For 14 crystals that contain platinum, the minimum direct gaps were calculated with HSE06@PBE using GPAW. The results are tabulated below. Geometry: relaxed with r2SCAN prior to the calculations recorded here. Unlike the other columns, the mean atomic mass followed directly from the formula.

```json
[
  {"crystal": "HgPt3O6 (Cmmm)", "mean atomic mass (u)": 88.18, "minimum direct gap (eV)": 1.047},
  {"crystal": "CdPt3O6 (Cmmm)", "mean atomic mass (u)": 79.36, "minimum direct gap (eV)": 1.144},
  {"crystal": "K2PtC2 (P-3m1)", "mean atomic mass (u)": 59.46, "minimum direct gap (eV)": 1.743},
  {"crystal": "Na2PtI6 (Fm-3m)", "mean atomic mass (u)": 111.38, "minimum direct gap (eV)": 0.925},
  {"crystal": "K2PtBr6 (Fm-3m)", "mean atomic mass (u)": 83.63, "minimum direct gap (eV)": 2.097},
  {"crystal": "ZnPt3O6 (Cmmm)", "mean atomic mass (u)": 74.66, "minimum direct gap (eV)": 1.340},
  {"crystal": "K2PtI6 (Fm-3m)", "mean atomic mass (u)": 114.96, "minimum direct gap (eV)": 1.055},
  {"crystal": "Rb2PtC2 (P-3m1)", "mean atomic mass (u)": 78.01, "minimum direct gap (eV)": 1.879},
  {"crystal": "Rb2PtSi2 (P-3m1)", "mean atomic mass (u)": 84.44, "minimum direct gap (eV)": 0.481},
  {"crystal": "RbPt2S3 (R-3m)", "mean atomic mass (u)": 95.30, "minimum direct gap (eV)": 2.182},
  {"crystal": "PtSnSe (P2_13)", "mean atomic mass (u)": 130.92, "minimum direct gap (eV)": 0.981},
  {"crystal": "Rb2PtCl6 (Fm-3m)", "mean atomic mass (u)": 64.30, "minimum direct gap (eV)": 3.227},
  {"crystal": "SrPt2PbO6 (P-6m2)", "mean atomic mass (u)": 78.10, "minimum direct gap (eV)": 2.791},
  {"crystal": "Na2PtH6 (Fm-3m)", "mean atomic mass (u)": 27.46, "minimum direct gap (eV)": 5.342}
]
```

The table showed a tendency for the mean atomic mass to be lower in crystals whose minimum direct gap was larger. One case ran the other way: K2PtI6, with the larger minimum direct gap (1.055 eV against 0.481 eV for Rb2PtSi2), had a mean atomic mass of 114.96 u, higher than the 84.44 u of Rb2PtSi2. Na2PtH6 came out with the largest minimum direct gap (5.342 eV), while Rb2PtSi2 had the smallest minimum direct gap (0.481 eV). Down the group, step by step, the minimum direct gap went down without exception: ZnPt3O6 1.340 eV, CdPt3O6 1.144 eV, HgPt3O6 1.047 eV.